# Point defects in crystals that contain yttrium and their calculated change in volume per atom and distance to the site's neighbours

For 6 point defects in crystals that contain yttrium, the change in volume per atom and distance to the site's neighbours were calculated with rSCAN, using VASP. The results are given in the table below.

```
crystal    crystal structure                      defect  change in volume (%)  mean distance to neighbours (Å)
Y2Sc3N5               I4/mmm                       10% O                −0.637                            2.317
LaY                     P3m1                     12.5% K                 2.133                            3.769
YSb                rock salt  Sr-doped, cell of 32 atoms                 1.356                            3.202
YSc3In3N7                R3m                     14.3% O                 3.449                            2.563
Y2Sc2InN5             I4/mmm                       20% C                 2.152                            2.364
LiYZrHf                 P3m1                      25% Ta                −2.085                            3.152
```

Among these crystals, the distance to the site's neighbours of LaY with 12.5% K is the largest, at 3.769 Å. That of Y2Sc3N5 with 10% O is the smallest, at 2.317 Å. Knowing the change in volume per atom of a crystal in this table gives no clear indication of its distance to the site's neighbours.